# Computed maximum zone-centre phonon frequency without LO shift, formation energy and lattice parameter a, crystals of space group Pm-3m that contain carbon

Entries: 8 crystals of space group Pm-3m that contain carbon. Columns: maximum zone-centre phonon frequency without LO shift, formation energy and lattice parameter a, as calculated with PBEsol in VASP 6.6.1.

```
crystal	max. phonon at Γ, no LO shift (cm⁻¹)	formation energy (eV/atom)	a (Å)
Ti4C3N	602.9	-1.2117	4.27
HfCo3C	633.9	-0.3180	3.78
La3YC	139.4	0.0929	5.25
Mg3GaC	565.7	0.1313	4.37
W3SnC	679.2	0.3451	4.19
Lu3AlC	377.3	-0.4754	4.69
Hf3MoC4	590.6	-0.7351	4.53
Hf3TiC4	607.1	-0.9587	4.54
```

The maximum zone-centre phonon frequency without LO shift tends to fall as the lattice parameter a rises, with some exceptions. Not every pair follows this. For Hf3TiC4 the lattice parameter a is 4.54 Å, for Mg3GaC it is 4.37 Å, yet the maximum zone-centre phonon frequency without LO shift of Hf3TiC4, at 607.1 cm⁻¹, is higher than the 565.7 cm⁻¹ of Mg3GaC.